Computed defect formation energy, outward shift of the neighbours and maximum shift of a host atom of point defects in crystals that contain nickel

This table lists defect formation energy, outward shift of the neighbours and maximum shift of a host atom for 7 point defects in crystals that contain nickel. All values were calculated with PET-OMat-S in UPET 0.3.1.

| crystal | crystal structure | defect | defect formation energy (eV) | mean outward shift of neighbours (Å) | max. shift of a host atom (Å) |
|---|---|---|---|---|---|
| KNiPS4 | P4_2/mnm | Ni vacancy (site 2 of 2), cell of 27 atoms | 2.0 | 0.23 | 0.230 |
| Ti4Ni3PtSi4 | Pm | Ni vacancy (site 1 of 3), cell of 23 atoms | 2.1 | −0.18 | 0.196 |
| Mg2Co3Ni3C2 | P-4m2 | Co-on-Mg antisite (next to 4 Co and 8 Ni), cell of 40 atoms | 1.8 | −0.08 | 0.145 |
| TiNi | P2_1/m | Ni vacancy, −1.5% biaxial strain in the (010) plane, cell of 23 atoms | 1.1 | −0.01 | 0.096 |
| Ni23B6 | Fm-3m | B vacancy, cell of 28 atoms | 1.7 | −0.01 | 0.031 |
| AlNi7 | Fm-3m | Ni vacancy (next to 12 Ni), cell of 31 atoms | 1.6 | −0.02 | 0.022 |
| Fe2Ni | Immm | Fe-on-Ni antisite, cell of 27 atoms | 0.4 | 0.01 | 0.022 |

Where the defect formation energy is higher, the maximum shift of a host atom is usually larger too. The Ni vacancy in Ti4Ni3PtSi4 and the Ni vacancy in KNiPS4 are one exception to this. The defect formation energy of the Ni vacancy in Ti4Ni3PtSi4 is higher (2.1 eV against 2.0 eV). Its maximum shift of a host atom is smaller (0.196 Å against 0.230 Å). Only neutral defects are included. The reservoir for exchanged atoms is the pure elements.